### Maximum atomic spin moment and band gap across crystals that contain manganese

We calculated the maximum atomic spin moment and band gap for 10 crystals that contain manganese, using MS2 in GPAW 26.7.0, and collected the results in the table that follows. Before any of this, the structures had been relaxed with a different method, r2SCAN. Keep in mind that the mean atomic mass is fixed by the formula and isn't calculated.

| crystal | structure | max. spin moment of an atom (μB) | mean atomic mass (u) | band gap (eV) |
|---|---|---|---|---|
| MnAu2Sn | Heusler | 4.030 | 141.90 | 0.0 |
| MnPt2Sn | Heusler | 3.919 | 140.95 | 0.0 |
| MnAg2Sn | Heusler | 4.000 | 97.35 | 0.0 |
| MnPd2Sn | Heusler | 3.975 | 96.62 | 0.0 |
| MnFe | CsCl type | 3.122 | 55.39 | 0.0 |
| RbMnF3 | cubic perovskite | 4.445 | 39.48 | 3.0 |
| Mn2SeSO8 | Amm2 | 4.455 | 29.07 | 1.3 |
| MnSO4 | Cmcm | 4.477 | 25.17 | 2.3 |
| MnZnC2O6 | R-3 | 4.453 | 24.03 | 2.8 |
| MnHO2 | P2_1/c | 3.546 | 21.99 | 1.5 |

Of the crystals here, 4 contain tin. Their mean band gap is 0.0 eV, against 1.8 eV for the others. On the whole, the higher the mean atomic mass, the smaller the band gap, as a rule rather than without fail. The tendency does not hold for every pair. RbMnF3 has the higher mean atomic mass (39.48 u against 21.99 u for MnHO2), yet its band gap of 3.0 eV is larger than that of MnHO2, at 1.5 eV.